Aluminium-doped crystals that contain cobalt: change in volume per atom and distance to the site's neighbours

This data set holds 11 aluminium-doped crystals that contain cobalt with their change in volume per atom and distance to the site's neighbours, all calculated with EAM using LAMMPS 22 Jul 2025.

| crystal | crystal structure | defect | change in volume (%) | mean distance to neighbours (Å) |
|---|---|---|---|---|
| Co | hcp | Al-doped, cell of 36 atoms | −0.577 | 2.49 |
| Fe2Co3Ni3 | P-4m2 | Al-doped, cell of 32 atoms | 1.245 | 2.56 |
| Fe9Co7 | Pm-3m | Al-doped, cell of 32 atoms | 1.006 | 2.51 |
| TaCo2 | P6_3/mmc | Al-doped, cell of 36 atoms | 1.249 | 2.46 |
| CoPt | P4/mmm | Al-doped, cell of 32 atoms | 1.038 | 2.68 |
| FeCoNi | Imm2 | Al-doped, cell of 27 atoms | 1.556 | 2.56 |
| Fe2CoPd | P4/mmm | Al-doped, cell of 32 atoms | 1.014 | 2.69 |
| Fe2CoNi | Pmm2 | Al-doped, cell of 24 atoms | 2.014 | 2.59 |
| CoNiCu2 | Cm | Al-doped, cell of 24 atoms | 1.505 | 2.57 |
| FeCoNiPt | Pmmm | Al-doped, cell of 32 atoms | 1.233 | 2.61 |
| FeCo | R-3m | Al-doped, cell of 32 atoms | 1.326 | 2.58 |

The change in volume per atom and the distance to the site's neighbours showed no clear relation in this table. Of the crystals in the table, 5 contain nickel. Their mean change in volume per atom was 1.511 %, against 0.843 % for the others.